The table lists maximum gap near the Fermi level and maximum atomic spin moment for 12 point defects in crystals that contain gallium, all calculated at the HSE06 level with the unnamed code. Structures used here were first relaxed at the PBEsol level.

| crystal | crystal structure | defect | max. gap near the Fermi level (eV) | max. spin moment of an atom (μB) |
|---|---|---|---|---|
| GaIn5N6 | P3m1 | In vacancy (site 2 of 5), cell of 35 atoms | 0.339 | 0.63 |
| AlGa3In4N8 | Cm | Ga vacancy (site 3 of 3), cell of 31 atoms | 0.514 | 0.64 |
| Al2GaIn3N6 | Cm | C-doped, cell of 48 atoms | 0.518 | 0.33 |
| GaCuO2 | Pna2_1 | Ga vacancy, cell of 31 atoms | 0.628 | 0.48 |
| GaAlAs2 | R3m | Ni-doped, cell of 28 atoms | 0.688 | 1.37 |
| GaN | wurtzite | Se-doped, cell of 36 atoms | 1.336 | 0.38 |
| GaInN2 | P-4m2 | 25% Eu, −0.5% biaxial strain in the (001) plane | 1.351 | 5.86 |
| AlGaIn2N4 | P2_1 | Fe-doped, cell of 32 atoms | 1.917 | 3.73 |
| ScGaN2 | R-3m | Ga vacancy, cell of 27 atoms | 2.264 | 0.34 |
| ScAl2GaN4 | Pm | Zr-doped, +3% biaxial strain in the (010) plane, cell of 32 atoms | 2.800 | 0.17 |
| AlGa2InO6 | Cm | Zn-doped, cell of 40 atoms | 2.834 | 0.57 |
| YGaO3 | R32 | Ga vacancy, cell of 39 atoms | 4.206 | 0.47 |

Within this set, the maximum atomic spin moment cannot be read off from the maximum gap near the Fermi level. Splitting the table, the 3 crystals that contain oxygen give a mean maximum gap near the Fermi level of 2.556 eV, and the remaining ones 1.303 eV. Similar maximum gap near the Fermi level, different maximum atomic spin moment: Se-doped GaN has 1.336 eV and 0.38 μB, GaInN2 with 25% Eu has 1.351 eV and 5.86 μB.